The distance to the site's neighbours and change in volume per atom of the 9 manganese-doped crystals that contain gold in the following table are calculated values, obtained with PET-OMat-S as implemented in UPET.

```
crystal     crystal structure                      defect  mean distance to neighbours (Å)  change in volume (%)
Au5Sn                     R32  Mn-doped, cell of 24 atoms                             2.94                  -0.5
Au                        fcc  Mn-doped, cell of 27 atoms                             2.90                  -0.5
TiAu4                    I4/m  Mn-doped, cell of 30 atoms                             2.90                   0.0
CuAu                   P4/mmm  Mn-doped, cell of 32 atoms                             2.79                   0.6
In2Au            antifluorite  Mn-doped, cell of 24 atoms                             2.75                  -0.7
Mg2ZnAuSn2                R3m  Mn-doped, cell of 24 atoms                             2.74                  -1.3
Cu3AuSn4                P-3m1  Mn-doped, cell of 32 atoms                             2.72                  -0.2
V2AuPdS4                P-3m1  Mn-doped, cell of 32 atoms                             2.30                  -1.0
Na3AuS2                  R-3c  Mn-doped, cell of 24 atoms                             2.21                   0.4
```

The distance to the site's neighbours and the change in volume per atom show no clear relation to each other in this table. The change in volume per atom ranges from -1.3 % for Mn-doped Mg2ZnAuSn2 up to 0.6 % for Mn-doped CuAu. Although the distance to the site's neighbours of Mn-doped Mg2ZnAuSn2 (2.74 Å) is almost equal to that of Mn-doped Cu3AuSn4 (2.72 Å), their changes in volume per atom differ markedly, at -1.3 % and -0.2 %.